**Comparing films that contain oxygen by minimum direct gap and electron affinity**

The table below lists the minimum direct gap and electron affinity of 19 films that contain oxygen, all calculated with LDA in SIESTA. The crystal structures had already been relaxed with PBE before these calculations were made.

```json
[
  {"crystal": "Li2IrReO6(11-20)", "crystal structure": "R-3", "film": "5.1 Å", "minimum direct gap (eV)": 0.35, "electron affinity (eV)": 4.94},
  {"crystal": "HfO2(100)", "crystal structure": "Pca2_1", "film": "5.3 Å", "minimum direct gap (eV)": 3.91, "electron affinity (eV)": 3.55},
  {"crystal": "SrMoO4(001)", "crystal structure": "I4_1/a", "film": "6.1 Å", "minimum direct gap (eV)": 3.66, "electron affinity (eV)": 3.42},
  {"crystal": "KCaCO3F(11-20)", "crystal structure": "P-6m2", "film": "5.2 Å", "minimum direct gap (eV)": 4.18, "electron affinity (eV)": 1.53},
  {"crystal": "ZrO2(010)", "crystal structure": "Pca2_1", "film": "10.2 Å", "minimum direct gap (eV)": 3.19, "electron affinity (eV)": 4.04},
  {"crystal": "MgZnO2(11-20)", "crystal structure": "P3m1", "film": "6.6 Å", "minimum direct gap (eV)": 2.30, "electron affinity (eV)": 3.75},
  {"crystal": "CdSiO3(100)", "crystal structure": "C2/m", "film": "6.7 Å", "minimum direct gap (eV)": 2.20, "electron affinity (eV)": 5.22},
  {"crystal": "ZrSO(001)", "crystal structure": "P2_13", "film": "8.6 Å", "minimum direct gap (eV)": 2.17, "electron affinity (eV)": 3.23},
  {"crystal": "AlGaO3(10-11)", "crystal structure": "R-3", "film": "12.2 Å", "minimum direct gap (eV)": 2.41, "electron affinity (eV)": 4.94},
  {"crystal": "HfAl2PbO6(11-20)", "crystal structure": "P-3m1", "film": "3.5 Å", "minimum direct gap (eV)": 2.73, "electron affinity (eV)": 2.89},
  {"crystal": "Al2O3(0001)", "crystal structure": "R-3c", "film": "10.9 Å", "minimum direct gap (eV)": 4.81, "electron affinity (eV)": 2.08},
  {"crystal": "LiTaO3(11-20)", "crystal structure": "R3c", "film": "10.4 Å", "minimum direct gap (eV)": 3.27, "electron affinity (eV)": 3.59},
  {"crystal": "AlInO3(100)", "crystal structure": "C2/m", "film": "6.4 Å", "minimum direct gap (eV)": 2.39, "electron affinity (eV)": 4.72},
  {"crystal": "MgCO3(110)", "crystal structure": "Pnma", "film": "4.7 Å", "minimum direct gap (eV)": 3.94, "electron affinity (eV)": 2.86},
  {"crystal": "ZnBeO2(110)", "crystal structure": "I-42d", "film": "7.6 Å", "minimum direct gap (eV)": 2.89, "electron affinity (eV)": 3.99},
  {"crystal": "HfGeO4(001)", "crystal structure": "I4_1/a", "film": "5.3 Å", "minimum direct gap (eV)": 3.42, "electron affinity (eV)": 4.47},
  {"crystal": "ZrSiO4(001)", "crystal structure": "I4_1/a", "film": "8.0 Å", "minimum direct gap (eV)": 4.00, "electron affinity (eV)": 3.74},
  {"crystal": "ScAlO3(001)", "crystal structure": "Pnma", "film": "7.5 Å", "minimum direct gap (eV)": 3.57, "electron affinity (eV)": 3.19},
  {"crystal": "In2Ge2O7(110)", "crystal structure": "C2/m", "film": "15.9 Å", "minimum direct gap (eV)": 1.38, "electron affinity (eV)": 6.33}
]
```

Al2O3(0001) has the largest minimum direct gap in the table, 4.81 eV, and Li2IrReO6(11-20) the smallest minimum direct gap, 0.35 eV. As a loose trend, the electron affinity is smaller in those crystals whose minimum direct gap is larger. The comparison of HfGeO4(001) with ZrSO(001) goes against the trend. With 3.42 eV to 2.17 eV, HfGeO4(001) has the larger minimum direct gap, but with 4.47 eV to 3.23 eV, its electron affinity is the larger of the two. The same thing happens with ZrSiO4(001) and HfAl2PbO6(11-20), whose minimum direct gaps are 4.00 eV and 2.73 eV respectively. Despite the larger minimum direct gap, ZrSiO4(001) ends up with an electron affinity of 3.74 eV, which is larger than the 2.89 eV of HfAl2PbO6(11-20). With a minimum direct gap of 2.20 eV, CdSiO3(100) nearly matches ZrSO(001) at 2.17 eV, yet the two part company on electron affinity, with 5.22 eV and 3.23 eV.